For 11 crystals that contain oxygen, the table gives the minimum direct gaps. These are calculated values, obtained with rev-vdW-DF2 in VASP 6.6.1. Structures were relaxed with PBEsol first, and the properties were then calculated on those fixed structures with a different method. The mean atomic mass column is derived from the formula and is not a computed property.

| crystal | minimum direct gap (eV) | mean atomic mass (u) |
|---|---|---|
| K2TaNbO6 (Pm) | 2.280 | 44.8 |
| Na2TiMoO6 (R3) | 2.094 | 28.6 |
| HfTiO4 (C2/m) | 2.990 | 48.4 |
| TeO3 (Pnma) | 1.345 | 43.9 |
| ZrO2 (P2_1/c) | 3.690 | 41.1 |
| TiO2 (Pbca) | 2.264 | 26.6 |
| Cs6Cl4O (R-3c) | 2.080 | 86.8 |
| ZrSi2O6 (C222) | 5.090 | 27.0 |
| HfO2 (P4_2/nmc) | 4.681 | 70.2 |
| Sr2ZrTiO6 (Pmm2) | 2.906 | 41.0 |
| Ta3NbO10 (Amm2) | 2.778 | 56.8 |

The minimum direct gap does not appear to depend in any clear way on the mean atomic mass for these crystals. The mean atomic mass barely separates TiO2 from ZrSi2O6, 26.6 u against 27.0 u, while the minimum direct gap does: 2.264 eV for TiO2 and 5.090 eV for ZrSi2O6.